# Screening point defects in crystals that contain hafnium by gap between filled and empty levels and maximum atomic spin moment

Here we give the gap between filled and empty levels and maximum atomic spin moment for 10 point defects in crystals that contain hafnium. These are calculated values, obtained with mBJ in VASP. The atomic positions and cell shapes had already been relaxed with r2SCAN, not with the method used for these calculations.

```
crystal,crystal structure,defect,gap between filled and empty levels (eV),max. spin moment of an atom (μB)
HfGeO4,I4_1/a,"P-doped, cell of 24 atoms",2.32,0.4
Hf3SnO8,Immm,"Al-doped, cell of 24 atoms",0.04,0.4
ZrHfO4,I4_1/a,12.5% N,3.05,0.6
HfSn3O8,Pmmm,"V-doped, cell of 24 atoms",2.38,0.9
HfO2,P4_2/nmc,"N-doped, cell of 24 atoms",2.60,0.6
Hf2N2O,C2/m,8.33% C,1.63,0.3
HfVO4,Pmn2_1,"Hf-on-V antisite, cell of 24 atoms",2.30,0.9
Hf2SiGeO8,I-4,"Ta-doped, cell of 24 atoms",2.02,0.8
ZrHfGe2O8,P422,"Y-doped, cell of 48 atoms",0.00,0.1
Ba2HfTiO6,Fm-3m,"Ga-doped, cell of 40 atoms",0.00,0.1
```

Where the maximum atomic spin moment is larger, the gap between filled and empty levels is usually larger too. The Hf-on-V antisite in HfVO4 goes against the trend when set beside ZrHfO4 with 12.5% N. Its maximum atomic spin moment is larger, 0.9 μB against 0.6 μB, while its gap between filled and empty levels is smaller, 2.30 eV against 3.05 eV. Likewise, Ta-doped Hf2SiGeO8 has a larger maximum atomic spin moment than P-doped HfGeO4 (0.8 μB and 0.4 μB), and yet the gap between filled and empty levels is smaller for Ta-doped Hf2SiGeO8, with 2.02 eV as opposed to 2.32 eV for P-doped HfGeO4.